The formation energy, minimum optical phonon frequency and shear modulus of crystals of space group Immm that contain palladium

The table below lists the formation energy, minimum optical phonon frequency and shear modulus of 8 crystals of space group Immm that contain palladium, all of which were calculated with MACE-MPA-0 in MACE.

| crystal | formation energy (eV/atom) | min. optical phonon at Γ (cm⁻¹) | shear modulus (GPa) |
|---|---|---|---|
| Ni2Pd | 0.0431 | 139.3 | 73.0 |
| PdRh2 | 0.0766 | 124.0 | 97.8 |
| MnFeNi5Pd | -0.0782 | 111.2 | 93.4 |
| Co4Pd | 0.0526 | 110.8 | 90.8 |
| Fe3Pd | 0.0466 | 107.5 | 63.0 |
| Ni3Pd2 | 0.0451 | 104.2 | 61.6 |
| Co2PdSi6 | -0.3903 | 88.8 | 39.4 |
| NiPd2Si6 | -0.2360 | 52.1 | 23.5 |

In most cases, the crystals whose formation energy is higher are also those whose shear modulus is higher. This tendency does not hold everywhere. Fe3Pd has a higher formation energy than MnFeNi5Pd (0.0466 eV/atom against -0.0782 eV/atom), yet its shear modulus of 63.0 GPa is lower than the 93.4 GPa of MnFeNi5Pd.